Calculated outward shift of the neighbours, defect formation energy and maximum shift of a host atom of niobium vacancies

This table lists the outward shift of the neighbours, defect formation energy and maximum shift of a host atom of 12 niobium vacancies, which I calculated with r2SCAN in VASP.

```json
[
  {"crystal": "TaNb3P4", "crystal structure": "Cm", "defect": "Nb vacancy (site 1 of 3), cell of 23 atoms", "mean outward shift of neighbours (Å)": -0.01, "defect formation energy (eV)": 4.692, "max. shift of a host atom (Å)": 0.07},
  {"crystal": "HfTaNb2N4", "crystal structure": "P3m1", "defect": "Nb vacancy (site 2 of 2), cell of 31 atoms", "mean outward shift of neighbours (Å)": 0.06, "defect formation energy (eV)": 2.793, "max. shift of a host atom (Å)": 0.08},
  {"crystal": "Nb2AsC", "crystal structure": "P6_3/mmc", "defect": "Nb vacancy, cell of 31 atoms", "mean outward shift of neighbours (Å)": -0.01, "defect formation energy (eV)": 3.221, "max. shift of a host atom (Å)": 0.09},
  {"crystal": "Ta3NbC4", "crystal structure": "P-6m2", "defect": "Nb vacancy, cell of 31 atoms", "mean outward shift of neighbours (Å)": 0.04, "defect formation energy (eV)": 4.212, "max. shift of a host atom (Å)": 0.10},
  {"crystal": "LiNbO2", "crystal structure": "P6_3/mmc", "defect": "Nb vacancy, cell of 31 atoms", "mean outward shift of neighbours (Å)": 0.05, "defect formation energy (eV)": 3.913, "max. shift of a host atom (Å)": 0.11},
  {"crystal": "Ta3Nb2C5", "crystal structure": "C2/m", "defect": "Nb vacancy, cell of 29 atoms", "mean outward shift of neighbours (Å)": 0.04, "defect formation energy (eV)": 3.627, "max. shift of a host atom (Å)": 0.13},
  {"crystal": "ZrNbF6", "crystal structure": "Fm-3m", "defect": "Nb vacancy, cell of 31 atoms", "mean outward shift of neighbours (Å)": 0.14, "defect formation energy (eV)": -2.266, "max. shift of a host atom (Å)": 0.14},
  {"crystal": "TaNbN2", "crystal structure": "P-3m1", "defect": "Nb vacancy, cell of 35 atoms", "mean outward shift of neighbours (Å)": 0.06, "defect formation energy (eV)": 2.689, "max. shift of a host atom (Å)": 0.16},
  {"crystal": "TiNbMoSi6", "crystal structure": "P2", "defect": "Nb vacancy, cell of 35 atoms", "mean outward shift of neighbours (Å)": -0.07, "defect formation energy (eV)": 3.968, "max. shift of a host atom (Å)": 0.16},
  {"crystal": "Nb3Ge", "crystal structure": "Pm-3n", "defect": "Nb vacancy, cell of 31 atoms", "mean outward shift of neighbours (Å)": 0.00, "defect formation energy (eV)": 1.830, "max. shift of a host atom (Å)": 0.21},
  {"crystal": "Nb3Ga2", "crystal structure": "P4/mbm", "defect": "Nb vacancy (6-fold site), cell of 29 atoms", "mean outward shift of neighbours (Å)": -0.18, "defect formation energy (eV)": 2.719, "max. shift of a host atom (Å)": 0.31},
  {"crystal": "Nb2PdS6", "crystal structure": "–", "defect": "Nb vacancy, sheet, cell of 26 atoms", "mean outward shift of neighbours (Å)": 0.04, "defect formation energy (eV)": 6.454, "max. shift of a host atom (Å)": 1.60}
]
```

Of all the crystals here, the Nb vacancy in Nb2PdS6 has the largest maximum shift of a host atom (1.60 Å) and the Nb vacancy in TaNb3P4 the smallest maximum shift of a host atom (0.07 Å). The defect formation energy and the maximum shift of a host atom appear unrelated in this set of crystals. All defects I list are neutral. Their energies assume that atoms are exchanged with the pure elements.